Exercise: electron affinity, ionisation energy and minimum direct gap for a set of films that contain carbon

Using GPAW with HSE06@PBE, the electron affinity, ionisation energy and minimum direct gap were calculated for each of 18 films that contain carbon, and the table records the results. The structures used here had first been relaxed with a different method, r2SCAN.

```
crystal	crystal structure	film	electron affinity (eV)	ionisation energy (eV)	minimum direct gap (eV)
BaCSNCl(010)	P2_1/m	7.0 Å	1.20	6.1	5.088
CsCSN(100)	Pnma	11.9 Å	1.12	6.3	5.168
SiC(110)	zinc blende	9.2 Å, H-capped	2.69	5.7	2.991
Cs2PtC2(11-20)	P-3m1	11.5 Å	1.02	2.6	1.895
Ag2CO3(001)	P2_1/m	14.8 Å	5.26	7.4	2.192
KSeCN(010)	Pbcm	10.0 Å	1.62	6.2	4.625
Na2PdC2(11-20)	P-3m1	8.9 Å	2.99	4.6	1.655
MgC2(001)	I4/mmm	11.2 Å	4.11	7.7	3.849
LiHC2O2(010)	P-1	14.1 Å	2.76	7.2	4.487
BaMgC2O6(11-20)	R-3m	10.1 Å	2.01	7.9	5.987
KCSN(010)	Pbcm	16.4 Å	1.29	6.6	5.341
MgCd2C3N6(010)	C2/m	15.5 Å	2.32	5.7	3.505
CaC2(110)	I4/mmm	10.8 Å	3.01	5.8	3.113
Rb2PtC2(11-20)	P-3m1	8.2 Å	1.76	3.1	1.328
NaCNO(11-20)	R3m	8.6 Å	1.27	7.1	5.871
K4HfCS6(010)	Imm2	11.3 Å	2.70	5.5	2.893
LiBC(11-20)	P6_3/mmc	8.2 Å	3.00	4.8	1.867
K2PtC2(11-20)	P-3m1	10.4 Å	1.53	3.0	1.450
```

When the crystals were compared by minimum direct gap and by ionisation energy, a larger minimum direct gap was mostly matched by a higher ionisation energy. Comparing BaCSNCl(010) with Ag2CO3(001) gave a counterexample. The minimum direct gap of BaCSNCl(010), 5.088 eV, was larger than that of Ag2CO3(001), 2.192 eV, whereas its ionisation energy, 6.1 eV, was lower than the 7.4 eV found for Ag2CO3(001). Another departure appeared when CsCSN(100) was compared with MgC2(001). Although CsCSN(100) had a larger minimum direct gap (5.168 eV versus 3.849 eV), the ionisation energy we obtained for it, 6.3 eV, was lower than that of MgC2(001), which was 7.7 eV. The 3 crystals that contain platinum had a mean minimum direct gap of 1.558 eV, against 3.909 eV for the rest.